**Computed maximum atomic spin moment and density of states near the Fermi level of point defects in crystals that contain oxygen**

We ran PBE calculations in SIESTA on 10 point defects in crystals that contain oxygen, and the table shows the resulting maximum atomic spin moment and density of states near the Fermi level.

| crystal | crystal structure | defect | max. spin moment of an atom (μB) | DOS within 0.4 eV of the Fermi level (states/eV per atom) |
|---|---|---|---|---|
| TiRuO4 | Cmmm | In-doped, cell of 24 atoms | 0.0 | 0.6 |
| NiO | rock salt | 12.5% Cu | 1.5 | 0.5 |
| TiCrO4 | Cmmm | In-doped, cell of 24 atoms | 1.8 | 0.3 |
| Sr2HfRuO6 | I4/m | 8.33% Cl | 1.2 | 0.3 |
| MgFeO2 | R-3m | O interstitial, cell of 29 atoms | 3.7 | 0.3 |
| CoPdO2 | R-3m | Fe-doped, cell of 28 atoms | 1.3 | 0.5 |
| NbVO4 | Pmma | O vacancy (next to 1 Nb and 2 V), cell of 23 atoms | 1.6 | 0.4 |
| Ba2NbFeO6 | P4/mmm | 8.33% N | 3.5 | 0.2 |
| VO2 | P4_2/mnm | Cr-doped, cell of 24 atoms | 2.4 | 0.5 |
| Ba2TaFeO6 | P4/mmm | Ba vacancy, cell of 29 atoms | 3.7 | 0.1 |

Crystals with a higher density of states near the Fermi level mostly have a smaller maximum atomic spin moment, although the trend is not strict. One exception to this is Cr-doped VO2, which has a higher density of states near the Fermi level than Sr2HfRuO6 with 8.33% Cl (0.5 states/eV per atom against 0.3 states/eV per atom), yet its maximum atomic spin moment of 2.4 μB is larger than the 1.2 μB of Sr2HfRuO6 with 8.33% Cl. Splitting the table helps here: the 3 crystals that contain iron reach a mean maximum atomic spin moment of 3.6 μB, and the remaining ones 1.4 μB.